This table covers density and lattice parameter a for 13 crystals with the zinc-blende structure. The numbers come from calculations. They were run in VASP with HSE06. The atomic mass values are not results of the calculations. They follow from the composition in the formula.

```
crystal  mean atomic mass (u)  density (g/cm³)  a (Å)
BN                       12.4              3.5  3.598
NiO                      37.3              5.6  4.447
BeSe                     44.0              4.3  5.145
ZnS                      48.7              4.1  5.426
CuCl                     49.5              4.1  5.437
PtSe                    137.0             10.2  5.623
ZnSe                     72.2              5.2  5.702
AuW                     190.4             13.2  5.764
InP                      72.9              4.7  5.906
AgCl                     71.7              4.3  6.048
HgSe                    139.8              7.8  6.199
CdTe                    120.0              5.6  6.564
HgTe                    164.1              7.6  6.584
```

The lattice parameter a tends to follow the mean atomic mass. Crystals whose mean atomic mass is higher mostly have a lattice parameter a that is larger. An exception is PtSe compared with AgCl. Its mean atomic mass is higher: 137.0 u versus 71.7 u. Its lattice parameter a is smaller: 5.623 Å versus 6.048 Å. HgTe has the largest lattice parameter a in the table, at 6.584 Å. BN has the smallest, at 3.598 Å.